This brief covers 11 crystals that contain cadmium. Their Debye temperature, elastic constant C12 and Young's modulus were calculated with MACE-MPA-0, run in MACE.

```
crystal        structure  elastic Debye temperature (K)  C12 (GPa)  Young's modulus (GPa)
TlCd3               R-3m                           69.4         25                      9
La2TlCdAg4        P4/mmm                          143.0         41                     37
AlCdCuHgSe4          I-4                          196.9         43                     47
Cd3Se2S            P-3m1                          242.4         43                     71
CdS            rock salt                          279.3         50                     80
CdSnS2            P4/mmm                          236.0         51                     57
CdO             wurtzite                          224.2         90                     51
CdCoO2               R3m                          265.9        100                     61
In2CdO4           spinel                          351.3        107                    117
MgZnCd2Sn4O12         R3                          383.1        124                    124
Cd2SiSnO6          Fm-3m                          296.4        139                     76
```

Where the Young's modulus is higher, the Debye temperature is mostly higher too. For Cd3Se2S and CdCoO2 the order is different: Cd3Se2S has the higher Young's modulus (71 GPa versus 61 GPa), while its Debye temperature (242.4 K) is lower than that of CdCoO2 (265.9 K).